### Effective electron mass, effective hole mass, band gap and density computed for crystals of space group Cmcm

The table lists effective electron mass, effective hole mass, band gap and density for 9 crystals of space group Cmcm, calculated with PBEsol in VASP 6.6.1.

```
crystal     electron mass (mₑ)  hole mass (mₑ)  band gap (eV)  density (g/cm³)
Ca4SbPO                    0.2            0.29            1.0             3.37
NaSbO3                     0.5            1.44            1.0             5.52
InPbI3                     0.3            1.00            1.6             5.96
SrLi2Nb2O7                 0.5            2.45            1.8             4.75
CsAg2BrCl2                 0.4            1.41            2.2             4.53
CdAl2O4                    0.3            1.47            2.6             5.74
MgHgHF3                    0.6            2.04            2.8             5.91
NaPF4                      1.5            2.52            3.7             2.32
CsKCl2                     0.4            2.22            4.6             2.91
```

The largest value of effective hole mass is found for NaPF4, the smallest for Ca4SbPO. The two values are 2.52 mₑ and 0.29 mₑ. In general, where the effective hole mass is larger, the effective electron mass is larger too. CdAl2O4 and CsAg2BrCl2 deviate from this tendency. CdAl2O4 has the larger effective hole mass of the two (1.47 mₑ against 1.41 mₑ), yet its effective electron mass is smaller than that of CsAg2BrCl2 (0.3 mₑ against 0.4 mₑ).